The table below lists 6 crystals of space group I-42d with their band gap and volume per atom. All values were calculated with RPBE in VASP 6.6.1. RPBE usually gives volumes slightly larger than measured, and so densities slightly too low.

| crystal | band gap (eV) | volume per atom (Å³) |
|---|---|---|
| CdSnP2 | 0.237 | 27.05 |
| ZrSi2N4 | 2.710 | 10.92 |
| Si2GeN4 | 2.852 | 10.58 |
| Si2PbN4 | 0.626 | 12.34 |
| BeGeP2 | 0.963 | 18.12 |
| HfSi2N4 | 2.867 | 10.79 |

In most cases, the crystal with the larger band gap has the smaller volume per atom. An exception: BeGeP2 has a band gap of 0.963 eV and Si2PbN4 one of 0.626 eV, so the band gap of BeGeP2 is larger. Even so, the volume per atom of BeGeP2 (18.12 Å³) is larger than that of Si2PbN4 (12.34 Å³).